Calculated values of the formation energy, volume per atom and density for 8 crystals of space group Pmmm are summarized below. The calculations used SevenNet-0 as implemented in SevenNet.

```
crystal,formation energy (eV/atom),volume per atom (Å³),density (g/cm³)
Ti3GeO8,-2.7029,10.5,4.54
ZrSiGeSnO8,-2.1639,11.0,5.52
SnSiO4,-1.9251,10.4,5.63
LiLaPbP2,-0.7065,22.8,6.06
BaSrHfSnO6,-2.8335,14.4,7.13
MnFe2Co,-0.0560,11.5,8.15
Hf3GeO8,-3.0409,12.0,8.47
TaNbW2,-0.1456,17.1,15.55
```

- The formation energy ranges from −3.0409 eV/atom for Hf3GeO8 to −0.0560 eV/atom for MnFe2Co.
- For these crystals, knowing the density says little about the formation energy.
- Taking only the 5 crystals that contain oxygen, the mean formation energy comes to −2.5333 eV/atom. Over all other entries it is −0.3027 eV/atom.

Whether each of these crystals can actually be made is not shown by such calculations. Some of them are known only on paper.